**Table of band gap, electron affinity and ionisation energy for films with (111) faces**

The table lists the band gap, electron affinity and ionisation energy of 14 films with (111) faces, calculated with PBE in VASP.

| crystal | crystal structure | film | band gap (eV) | electron affinity (eV) | ionisation energy (eV) |
|---|---|---|---|---|---|
| Mg2Sn(111) | antifluorite | 3.9 Å | 0.294 | 3.405 | 3.70 |
| Li2O(111) | antifluorite | 21.4 Å | 2.970 | 0.979 | 3.95 |
| Mg3P2(111) | Pn-3m | 13.9 Å | 1.305 | 3.040 | 4.35 |
| Li2Te(111) | – | 11 Å, Li at the surface | 2.848 | 1.746 | 4.59 |
| Si(111) | diamond | 15.8 Å, H-capped | 0.916 | 3.836 | 4.75 |
| Ag2O(111) | Pn-3m | 11.1 Å | 0.356 | 4.717 | 5.07 |
| Rb2TeCl6(111) | Fm-3m | 12.2 Å | 2.718 | 3.510 | 6.23 |
| K2PtBr6(111) | Fm-3m | 6.1 Å | 1.582 | 4.706 | 6.29 |
| PbF2(111) | fluorite | 6.9 Å | 4.500 | 2.125 | 6.63 |
| K2PtCl6(111) | Fm-3m | 5.8 Å | 2.130 | 4.584 | 6.71 |
| K2PdCl6(111) | Fm-3m | 11.5 Å | 1.313 | 5.538 | 6.85 |
| Cs2PbCl6(111) | Fm-3m | 12.5 Å | 1.536 | 5.425 | 6.96 |
| BaF2(111) | fluorite | 3.6 Å | 5.619 | 1.474 | 7.09 |
| CaF2(111) | fluorite | 15.9 Å | 6.648 | 1.400 | 8.05 |

The band gap ranges from 0.294 eV for Mg2Sn(111) to 6.648 eV for CaF2(111). A larger electron affinity is, for the most part, accompanied by a smaller band gap. Compare Cs2PbCl6(111) and Mg2Sn(111): the first has the larger electron affinity, 5.425 eV against 3.405 eV, but its band gap is larger, 1.536 eV against 0.294 eV. A mean band gap of 5.589 eV is found for the 3 crystals that contain fluorine, compared with 1.633 eV for the rest.